Fermi velocity and density of states near the Fermi level of crystals of the CsCl type

The table gives calculated Fermi velocity and density of states near the Fermi level for 7 crystals of the CsCl type. The calculations were done in SIESTA at the BLYP level. We did not relax the structures in this step. They had already been relaxed with PBEsol.

| crystal | mean Fermi velocity (×10⁵ m/s) | DOS within 0.2 eV of the Fermi level (states/eV per atom) |
|---|---|---|
| AlCu | 9.1 | 0.31 |
| MnIr | 3.4 | 0.86 |
| MnAl | 2.7 | 1.00 |
| AlCo | 3.0 | 0.40 |
| InPd | 9.9 | 0.37 |
| AlNi | 7.3 | 0.40 |
| AuIr | 3.6 | 1.60 |

AuIr comes out with the highest density of states near the Fermi level in the table, 1.60 states/eV per atom, while AlCu has the lowest, 0.31 states/eV per atom. Crystals with a higher Fermi velocity mostly have a lower density of states near the Fermi level. AuIr and AlCo depart from this pattern. The Fermi velocity is higher for AuIr (3.6 ×10⁵ m/s) than for AlCo (3.0 ×10⁵ m/s), yet the density of states near the Fermi level of AuIr, at 1.60 states/eV per atom, is higher than the 0.40 states/eV per atom found for AlCo.